**Densities of states near the Fermi level of crystals that contain copper**

I calculated the densities of states near the Fermi level of 16 crystals that contain copper with TPSS in VASP 6.6.1, and the table below lists the results. Geometries: relaxed earlier with r2SCAN, then kept fixed for these calculations. Unlike the other columns, the mean atomic mass is not computed but read off the formula.

```
crystal            structure  DOS within 0.2 eV of the Fermi level (states/eV per atom)  mean atomic mass (u)
InCuAg4Sn2                Pm                                                       0.30                   106
InCuPd2              Heusler                                                       0.41                    98
GaCuTe2               I4/mcm                                                       0.23                    97
Cu3Ag3Sn2                R3m                                                       0.22                    94
InCu5Sn2                Pmm2                                                       0.30                    84
Cu5AgSn2                Pmm2                                                       0.25                    83
LaGa3Cu                 I4mm                                                       0.32                    82
Cu4AgSn                F-43m                                                       0.39                    80
Cu4PdSn                F-43m                                                       0.48                    80
Al6CuPt2               P-3m1                                                       0.34                    68
CuSbS2                   R3m                                                       0.56                    62
Al4Ni2CuIr              Pmm2                                                       0.29                    60
Sr2CuWO6                I4/m                                                       0.30                    52
Ti2AlCu                 Pmmm                                                       0.87                    47
Al4CuRh               P4/mmm                                                       0.47                    46
YCuO3       cubic perovskite                                                       0.21                    40
```

- I get the lowest density of states near the Fermi level for YCuO3 (0.21 states/eV per atom) and the highest density of states near the Fermi level for Ti2AlCu (0.87 states/eV per atom).
- I find no clear relation between the mean atomic mass and the density of states near the Fermi level in this table.
- The 4 crystals that contain aluminium have a mean density of states near the Fermi level of 0.49 states/eV per atom, the others one of 0.33 states/eV per atom.